Computed band gaps for a set of crystals that contain bismuth

For 7 crystals that contain bismuth we collect here the band gaps, obtained from calculations with r2SCAN+rVV10 in VASP. These calculations start from structures previously relaxed with r2SCAN. Only the mean atomic mass is not a calculated quantity here. It is determined by the chemical formula.

| crystal | structure | band gap (eV) | mean atomic mass (u) |
|---|---|---|---|
| Rb5Sr2Bi3 | I4/mmm | 0.19 | 123 |
| Cu3Sn2Bi3 | P4mm | 0.00 | 132 |
| Na5Sr2Bi3 | I4/mmm | 0.40 | 92 |
| InCu2Pd2SnBi2 | P3m1 | 0.00 | 124 |
| Sr2TaBiO6 | P4/mmm | 0.00 | 66 |
| K5Sr2Bi3 | I4/mmm | 0.39 | 100 |
| Cs5Sr2Bi3 | I4/mmm | 0.22 | 147 |

The band gap does not follow the mean atomic mass in any recognisable way across this set. Although Rb5Sr2Bi3 and InCu2Pd2SnBi2 share nearly the same mean atomic mass (123 u versus 124 u), they differ clearly in band gap, at 0.19 eV and 0.00 eV. Along Na5Sr2Bi3 0.40 eV, K5Sr2Bi3 0.39 eV, Rb5Sr2Bi3 0.19 eV, Cs5Sr2Bi3 0.22 eV, in which one element descends its group of the periodic table, the band gap moves up and down rather than in one direction.